The band gap and birefringence of 14 crystals that contain oxygen are shown below. They were computed with the unnamed code at the r2SCAN+D3(BJ) level. The geometries come from an earlier relaxation with r2SCAN. Unlike the other values, the mean atomic mass follows directly from the formula.

| crystal | band gap (eV) | mean atomic mass (u) | birefringence, extraordinary less ordinary index |
|---|---|---|---|
| ZnGeO3 (R3c) | 2.46 | 37.2 | -0.025 |
| GeO2 (rutile) | 2.50 | 34.9 | 0.080 |
| BaO2 (I4/mmm) | 2.69 | 56.4 | 0.069 |
| Na3NbO8 (I-42m) | 3.25 | 24.2 | 0.050 |
| K3NbO8 (I-42m) | 3.30 | 28.2 | 0.005 |
| LuVO4 (I4_1/amd) | 3.32 | 48.3 | 0.179 |
| Rb3NbO8 (I-42m) | 3.33 | 39.8 | -0.001 |
| Cs3NbO8 (I-42m) | 3.38 | 51.6 | 0.002 |
| SrO2 (I4/mmm) | 3.48 | 39.9 | 0.082 |
| LiNbO3 (R3c) | 4.00 | 29.6 | -0.057 |
| Lu2O3 (R-3c) | 4.62 | 79.6 | -0.057 |
| LaNbO4 (I4_1/a) | 4.67 | 49.3 | -0.049 |
| MgGeO3 (R-3) | 4.85 | 29.0 | -0.081 |
| SrHfO3 (R-3) | 5.21 | 62.8 | -0.089 |

The table shows a tendency. The larger the band gap, the lower the birefringence, in most cases. Compare SrO2 and ZnGeO3. The band gap is 3.48 eV for SrO2 and 2.46 eV for ZnGeO3. The birefringence is 0.082 for SrO2 and -0.025 for ZnGeO3. So SrO2 has the larger band gap but the higher birefringence. Of the crystals in the table, LuVO4 has the highest birefringence, at 0.179. SrHfO3 has the lowest, at -0.089.